# The lattice parameter a and transverse speed of sound of crystals with the rock-salt structure that contain selenium

What follows is a table of 8 crystals with the rock-salt structure that contain selenium. For each, the lattice parameter a and transverse speed of sound come from calculations with LDA, carried out in Quantum ESPRESSO.

```
crystal  a (Å)  transverse speed of sound (km/s)
MgSe      5.39                             3.290
CaSe      5.79                             3.050
SrSe      6.12                             2.557
YSe       5.64                             2.507
SnSe      5.89                             2.318
LaSe      5.98                             2.317
BaSe      6.49                             2.151
PbSe      6.04                             1.915
```

No crystal here exceeds MgSe in transverse speed of sound, which reaches 3.290 km/s, and none falls below PbSe, at 1.915 km/s. Crystals with a larger lattice parameter a tend to have a lower transverse speed of sound.

One exception is SrSe. Its lattice parameter a of 6.12 Å is larger than the 5.89 Å of SnSe, but its transverse speed of sound, at 2.557 km/s, is higher than that of SnSe, at 2.318 km/s. Consider MgSe 3.290 km/s, CaSe 3.050 km/s, SrSe 2.557 km/s, BaSe 2.151 km/s. As one element is replaced by the next heavier member of its group, the transverse speed of sound decreases each time.